**A table of maximum atomic spin moment and mean nearest-neighbour distance for single layers that contain selenium**

This table lists the maximum atomic spin moment and mean nearest-neighbour distance of 12 single layers that contain selenium. All values were calculated with rev-vdW-DF2 in VASP.

```
crystal    max. spin moment of an atom (μB)  mean nearest-neighbour distance (Å)
TiMnSe3                               3.892                               2.5354
MnNiSe2                               3.171                               2.3574
CrAgP2Se6                             2.859                               2.3271
CrPt3Se8                              2.725                               2.5150
CrTeSe                                2.586                               2.5410
TaCrSe4                               2.573                               2.5189
VAgP2Se6                              1.874                               2.3233
Mn2TeSe                               1.529                               2.4217
NiSnP2Se6                             1.114                               2.3508
VTeSe                                 0.897                               2.5638
VSnSe2S2                              0.786                               2.4490
Cr2TeSe                               0.347                               2.4728
```

In this set, TiMnSe3 has the largest maximum atomic spin moment: 3.892 μB. Cr2TeSe lies at the other end, with 0.347 μB. Look at the maximum atomic spin moment and mean nearest-neighbour distance columns side by side. No clear trend appears in this set. The mean maximum atomic spin moment is 1.186 μB for the 3 crystals that contain vanadium. It is 2.311 μB for the others in the table.